Values of change in volume per atom, maximum gap near the Fermi level and distance to the site's neighbours for molybdenum-doped crystals

Listed below are 7 molybdenum-doped crystals with their change in volume per atom, maximum gap near the Fermi level and distance to the site's neighbours. All values were computed with PBE+D3(BJ) using GPAW.

```
crystal	crystal structure	defect	change in volume (%)	max. gap near the Fermi level (eV)	mean distance to neighbours (Å)
WS2	P6_3/mmc	Mo-doped, +2.4% biaxial strain in the (0001) plane, cell of 24 atoms	-0.08	0.69	2.424
W4Se3S5	P3m1	Mo-doped, cell of 36 atoms	-0.05	0.47	2.465
W4Se5S3	P3m1	Mo-doped, cell of 36 atoms	-0.05	0.71	2.520
WSeS	P-6m2	Mo-doped, cell of 24 atoms	-0.08	0.75	2.421
W3SeS5	Cm	Mo-doped, cell of 27 atoms	-0.10	0.88	2.429
WTeSe	P-6m2	Mo-doped, cell of 24 atoms	-0.05	0.74	2.696
BiF5	I4/m	Mo-doped, cell of 24 atoms	-1.99	1.23	1.841
```

The table shows a broad inverse relation between maximum gap near the Fermi level and change in volume per atom: a larger maximum gap near the Fermi level usually accompanies a smaller change in volume per atom. A deviation: Mo-doped WTeSe has maximum gap near the Fermi level 0.74 eV and change in volume per atom −0.05 %, while Mo-doped WS2 has maximum gap near the Fermi level 0.69 eV and change in volume per atom −0.08 %. Although the maximum gap near the Fermi level of Mo-doped WTeSe is larger, its change in volume per atom is larger. Mo-doped BiF5 has the largest maximum gap near the Fermi level in the table, 1.23 eV. The smallest is that of Mo-doped W4Se3S5, 0.47 eV.